Crystals that contain sulfur, computed mean nearest-neighbour distance and elastic constant C13

The following table contains the mean nearest-neighbour distance and elastic constant C13 of 9 crystals that contain sulfur. All values are calculated, using r2SCAN+D3(BJ)-ATM in the unnamed code.

```
crystal	structure	mean nearest-neighbour distance (Å)	C13 (GPa)
MoSeS	P-6m2	2.4654	10
GeSeS	P3m1	2.4681	10
WSeS	P-6m2	2.4689	9
ZrTiS4	P-3m1	2.4959	8
MgCdSeS	P3m1	2.5220	40
In2SeS	P3m1	2.5838	11
In4TeSeS2	P3m1	2.6383	11
In2TeS	P3m1	2.6891	11
La3Te2S	I4/mmm	2.9882	29
```

MgCdSeS shows the highest elastic constant C13, 40 GPa, whereas ZrTiS4 shows the lowest, 8 GPa. On the whole, the elastic constant C13 is higher where the mean nearest-neighbour distance is larger, though the tendency is not strict. Comparing In2TeS with MgCdSeS gives a counterexample. The mean nearest-neighbour distance is larger for In2TeS (2.6891 Å against 2.5220 Å), while the elastic constant C13 is lower (11 GPa against 40 GPa).